For 14 gallium vacancies, the maximum atomic spin moment and maximum gap near the Fermi level given here were calculated with r2SCAN, using VASP 6.6.1. The structural parameters on which these values rest were obtained in an earlier relaxation with PBE.

| crystal | crystal structure | defect | max. spin moment of an atom (μB) | max. gap near the Fermi level (eV) |
|---|---|---|---|---|
| ZnGa2Te4 | I-4 | Ga vacancy (site 2 of 2), cell of 34 atoms | 0.3 | 0.5 |
| Al3GaO6 | R3 | Ga vacancy, cell of 39 atoms | 0.5 | 4.7 |
| AlGaIn2O6 | R3 | Ga vacancy, cell of 39 atoms | 0.5 | 2.2 |
| GaN | wurtzite | Ga vacancy, cell of 35 atoms | 0.5 | 1.0 |
| Al2Ga3InN6 | P3m1 | Ga vacancy (site 2 of 3), cell of 35 atoms | 0.5 | 0.5 |
| AlGaS3 | C2/m | Ga vacancy, cell of 29 atoms | 0.3 | 1.0 |
| GaAlN2 | Pmc2_1 | Ga vacancy, cell of 31 atoms | 0.5 | 2.1 |
| Ga2NiS4 | – | Ga vacancy, sheet, cell of 27 atoms | 1.2 | 0.4 |
| Al2GaP3 | Cm | Ga vacancy (site 2 of 2), cell of 23 atoms | 0.3 | 1.4 |
| GaIn3N4 | P3m1 | Ga vacancy, cell of 31 atoms | 0.6 | 0.4 |
| AlGa3O6 | R3 | Ga vacancy (site 1 of 3), cell of 39 atoms | 0.5 | 3.0 |
| GaAlP2 | R3m | Ga vacancy, cell of 27 atoms | 0.3 | 1.3 |
| MgAlGaO4 | Imma | Ga vacancy, cell of 27 atoms | 0.4 | 3.6 |
| Ga2CdTe4 | I-4 | Ga vacancy (site 2 of 2), cell of 34 atoms | 0.1 | 0.5 |

The values of the maximum gap near the Fermi level and of the maximum atomic spin moment appear largely unrelated in the present selection. Separating the 4 crystals that contain oxygen from the others gives mean maximum gap near the Fermi level values of 3.4 eV and 0.9 eV respectively.